Given below are Fermi velocity, volume per atom and density of states near the Fermi level of 13 crystals with the rock-salt structure, as calculated with MS2 using GPAW.

| crystal | mean Fermi velocity (×10⁵ m/s) | volume per atom (Å³) | DOS within 0.2 eV of the Fermi level (states/eV per atom) |
|---|---|---|---|
| LiO | 2.44 | 8.27 | 1.3 |
| HgSe | 6.27 | 23.08 | 0.5 |
| SnC | 6.47 | 13.22 | 0.4 |
| TaSi | 6.62 | 16.71 | 0.6 |
| ZnTe | 6.90 | 22.33 | 0.5 |
| AlAs | 7.30 | 18.04 | 0.4 |
| TaP | 7.40 | 15.94 | 0.7 |
| LuBi | 7.72 | 28.68 | 0.2 |
| ZrN | 10.32 | 11.90 | 0.3 |
| HfN | 11.05 | 11.46 | 0.3 |
| SnSb | 14.04 | 27.84 | 0.4 |
| GeAs | 14.93 | 18.95 | 0.3 |
| SnAs | 15.02 | 23.14 | 0.3 |

Where the density of states near the Fermi level is higher, the Fermi velocity is usually lower. Compare TaP (density of states near the Fermi level 0.7 states/eV per atom, Fermi velocity 7.40 ×10⁵ m/s) with SnC (density of states near the Fermi level 0.4 states/eV per atom, Fermi velocity 6.47 ×10⁵ m/s). TaP has the higher density of states near the Fermi level, yet the higher Fermi velocity.

A mean Fermi velocity of 12.42 ×10⁵ m/s is found for the 3 crystals that contain arsenic, against 7.92 ×10⁵ m/s for the rest. The Fermi velocity ranges from 2.44 ×10⁵ m/s for LiO to 15.02 ×10⁵ m/s for SnAs.